## Calculated volume per atom and formation energy across crystals of space group P6_3mc

Here are 11 crystals of space group P6_3mc with their volume per atom and formation energy. None of these numbers were measured. They come from PBEsol calculations run in the unnamed plane-wave code. Unlike the other values, the mean atomic mass is fixed by the formula alone.

```
crystal,mean atomic mass (u),volume per atom (Å³),formation energy (eV/atom)
NbC,52,13.793,0.02
LaAuSi,121,22.607,-0.88
WC,98,12.465,0.53
MgZn2Te3,90,29.656,-0.52
LaAuGe,136,22.977,-0.90
WMo3N4,66,9.852,-0.56
ScAuGe,105,18.200,-0.80
YAuGe,120,20.289,-0.91
LaAuSn,152,25.249,-0.90
LaAuPb,181,26.309,-0.73
Na6MnO4,23,13.503,-1.26
```

MgZn2Te3 has the largest volume per atom in the table, at 29.656 Å³. WMo3N4 has the smallest, at 9.852 Å³. There is a clear trend. A higher mean atomic mass tends to come with a larger volume per atom. A few crystals may break it.

The tendency does not hold for LaAuSi and MgZn2Te3. With 121 u against 90 u, LaAuSi has the higher mean atomic mass, but with 22.607 Å³ against 29.656 Å³, its volume per atom is smaller. The same happens with WC and NbC. Of the two, WC has the higher mean atomic mass (98 u against 52 u). Its volume per atom, though, is smaller: 12.465 Å³ against 13.793 Å³. Split the table in two. The 4 crystals that contain lanthanum average 24.285 Å³ in volume per atom, the rest 16.823 Å³.